Calculated surface energy and mean nearest-neighbour distance across films that contain titanium

Calculations with PET-MAD-S 1.6 in UPET 0.3.1 supply the surface energy and mean nearest-neighbour distance of 11 films that contain titanium, which the following table sets side by side.

| crystal | crystal structure | film | surface energy (J/m²) | mean nearest-neighbour distance (Å) |
|---|---|---|---|---|
| HfTiO4(001) | P2/c | 5.1 Å | 1.32 | 1.916 |
| TiWN(11-20) | P3m1 | 7.5 Å | 3.04 | 2.029 |
| Ti2C(11-20) | R-3m | 7.6 Å | 3.17 | 2.057 |
| TiTl2F6(11-20) | P-3m1 | 11.8 Å | 0.25 | 2.067 |
| TiN(001) | rock salt | 10.6 Å | 1.32 | 2.068 |
| TiNb3N4(100) | Imm2 | 5.9 Å | 3.30 | 2.076 |
| HfTi2CN2(110) | I4/mmm | 6.6 Å | 1.46 | 2.097 |
| TiTaAlC(11-20) | R3m | 7.7 Å | 2.82 | 2.256 |
| TiRh(11-20) | WC type | 10.0 Å | 2.15 | 2.565 |
| TiTaSi2(100) | Immm | 3.6 Å | 2.03 | 2.566 |
| Ti2AlGa(110) | Pmmm | 9.3 Å | 1.84 | 2.780 |

No crystal here has a surface energy above that of TiNb3N4(100), 3.30 J/m², and none falls below that of TiTl2F6(11-20), 0.25 J/m². Knowing the mean nearest-neighbour distance of a crystal here tells us little about its surface energy. With a mean nearest-neighbour distance of 2.057 Å against 2.067 Å, Ti2C(11-20) and TiTl2F6(11-20) look alike, yet their surface energies differ clearly: 3.17 J/m² for Ti2C(11-20), 0.25 J/m² for TiTl2F6(11-20).